For 12 crystals of three elements, the Fermi velocities were computed with optB86b-vdW. The program used was VASP 6.6.1. The table summarises the results. The geometry of each crystal was fixed in advance by a relaxation with PBEsol. Unlike the other columns, the mean atomic mass does not come from the calculations but from the formula of each crystal.

```
crystal           mean atomic mass (u)  mean Fermi velocity (×10⁵ m/s)
Hg2TeSe (R-3m)                  151.94                            6.82
CuAuSn2 (P-3m1)                 124.48                           11.48
In2CuAg (Pmmm)                  100.26                           10.51
CuAgRu2 (Pmmm)                   93.39                            3.27
InBSb2 (R3m)                     92.29                            4.64
TaNbP2 (Pmm2)                    83.95                            3.42
Nb2GeS (Imm2)                    72.63                            3.37
FeNiSe2 (P-3m1)                  68.12                            2.58
Ti2CuRh (P4/mmm)                 65.55                            2.02
ZrTiN2 (P4/mmm)                  41.78                            7.35
TiCrC2 (R-3m)                    30.97                            2.82
NaFeO2 (R-3m)                    27.71                            1.19
```

Of the crystals in the table, CuAuSn2 has the highest Fermi velocity, 11.48 ×10⁵ m/s, and NaFeO2 has the lowest, 1.19 ×10⁵ m/s. Broadly speaking, the mean atomic mass increases with the Fermi velocity in this set, so that a higher Fermi velocity generally means a higher mean atomic mass. The trend does not hold for ZrTiN2 and CuAgRu2. Although the Fermi velocity of ZrTiN2 is higher (7.35 ×10⁵ m/s compared with 3.27 ×10⁵ m/s), its mean atomic mass of 41.78 u is lower than the 93.39 u of CuAgRu2.